### Comparing band gaps in crystals that contain lead

Using VASP with PBEsol, the band gaps were calculated for 8 crystals that contain lead. The table below shows what came out. The mean atomic mass is not a result of the calculations. It follows directly from the chemical formula.

```
crystal  structure  mean atomic mass (u)  band gap (eV)
HfPb3         P4mm                200.02           0.00
CdPbS3         R3c                 83.16           0.00
PbSe     CsCl type                143.09           0.00
PbS2          R-3m                 90.44           0.06
CsPbCl3       R-3m                 89.29           1.85
PbZrO3        Amm2                 69.28           2.58
PbF2        P2_1/m                 81.73           3.98
PbF2      fluorite                 81.73           4.30
```

Looking only at the mean atomic mass, we could hardly tell CdPbS3 (83.16 u) from PbF2 (P2_1/m) (81.73 u). Their band gap, however, is clearly different, with 0.00 eV for CdPbS3 and 3.98 eV for PbF2 (P2_1/m). In this table, a higher mean atomic mass mostly comes with a smaller band gap. We should read this as a tendency, since not every pair of crystals follows it. One exception is given by PbS2 and CdPbS3, with values of mean atomic mass of 90.44 u and 83.16 u and values of band gap of 0.06 eV and 0.00 eV. Here the crystal with the higher mean atomic mass, PbS2, has the larger band gap.